Manganese-doped crystals, calculated change in volume per atom, distance to the site's neighbours and substitution energy

This entry records change in volume per atom, distance to the site's neighbours and substitution energy for 8 manganese-doped crystals. None of the values are measured: each comes from a PBEsol calculation in VASP 6.6.1.

```
crystal     crystal structure                      defect  change in volume (%)  mean distance to neighbours (Å)  substitution energy (eV)
Al2O3                    R-3c  Mn-doped, cell of 40 atoms                   1.1                            1.991                      4.33
SiC                    P6_3mc  Mn-doped, cell of 32 atoms                   0.5                            1.935                      3.09
CoSi2                fluorite  Mn-doped, cell of 24 atoms                   0.9                            2.329                      1.38
Cu2ZnSnSe4              I-42m  Mn-doped, cell of 32 atoms                   1.6                            2.471                      0.33
FeSe2                    Pnnm  Mn-doped, cell of 24 atoms                   0.6                            2.358                      0.18
Fe2B                   I4/mcm  Mn-doped, cell of 24 atoms                  −0.3                            2.449                     −0.03
TaNbCo4                 F-43m  Mn-doped, cell of 24 atoms                   0.5                            2.333                     −0.06
Ni3S4                   Fd-3m  Mn-doped, cell of 28 atoms                  −0.4                            2.085                     −0.23
```

Where the change in volume per atom is larger, the substitution energy is mostly higher as well, though not in every case. It does not hold for Mn-doped Cu2ZnSnSe4 against Mn-doped SiC: change in volume per atom 1.6 % against 0.5 %, but substitution energy 0.33 eV against 3.09 eV, so the substitution energy of Mn-doped Cu2ZnSnSe4 is lower. The largest change in volume per atom in the table belongs to Mn-doped Cu2ZnSnSe4 (1.6 %), and the smallest to Mn-doped Ni3S4 (−0.4 %). Defect energies are given for neutral defects, with atoms exchanged with the pure elements.